### Calculated band gaps for crystals of space group Imm2 that contain selenium

What follows are calculated band gaps for 17 crystals of space group Imm2 that contain selenium. I did the calculations in VASP at the HSE06 level. Before these calculations I had relaxed the crystal structures with r2SCAN. Keep in mind that the mean atomic mass is not a computed result. It is fixed by the composition.

```json
[
  {"crystal": "Zn7SeS6", "band gap (eV)": 3.010, "mean atomic mass (u)": 52.07},
  {"crystal": "Li2GeSe3", "band gap (eV)": 1.538, "mean atomic mass (u)": 53.90},
  {"crystal": "Zn3SeS2", "band gap (eV)": 2.964, "mean atomic mass (u)": 56.54},
  {"crystal": "Mg2CdSe2S", "band gap (eV)": 3.077, "mean atomic mass (u)": 58.50},
  {"crystal": "Al4Cu4Se7S", "band gap (eV)": 2.003, "mean atomic mass (u)": 59.19},
  {"crystal": "MgCd2SeS2", "band gap (eV)": 2.591, "mean atomic mass (u)": 65.37},
  {"crystal": "In2SeS2", "band gap (eV)": 1.213, "mean atomic mass (u)": 74.55},
  {"crystal": "Ga2Se3", "band gap (eV)": 1.596, "mean atomic mass (u)": 75.27},
  {"crystal": "Cd3SeS2", "band gap (eV)": 1.860, "mean atomic mass (u)": 80.05},
  {"crystal": "In4Cu4Se7S", "band gap (eV)": 0.780, "mean atomic mass (u)": 81.15},
  {"crystal": "Cd2HgSeS2", "band gap (eV)": 1.207, "mean atomic mass (u)": 94.75},
  {"crystal": "Lu4Cu4Se7S", "band gap (eV)": 2.352, "mean atomic mass (u)": 96.18},
  {"crystal": "ZnCdHgSe3", "band gap (eV)": 1.065, "mean atomic mass (u)": 102.55},
  {"crystal": "Cd3Te2Se", "band gap (eV)": 1.367, "mean atomic mass (u)": 111.90},
  {"crystal": "Hg3SeS2", "band gap (eV)": 0.178, "mean atomic mass (u)": 124.14},
  {"crystal": "SnPb2Te2Se", "band gap (eV)": 0.559, "mean atomic mass (u)": 144.55},
  {"crystal": "Hg3Te2Se", "band gap (eV)": 0.000, "mean atomic mass (u)": 155.99}
]
```

Where the mean atomic mass is higher, the band gap is mostly smaller. Compare Lu4Cu4Se7S with In2SeS2. The mean atomic mass of Lu4Cu4Se7S is 96.18 u, that of In2SeS2 74.55 u, but the band gap of Lu4Cu4Se7S, 2.352 eV, is larger than that of In2SeS2, 1.213 eV. Mg2CdSe2S comes out on top in band gap at 3.077 eV, while Hg3Te2Se sits at the bottom with 0.000 eV.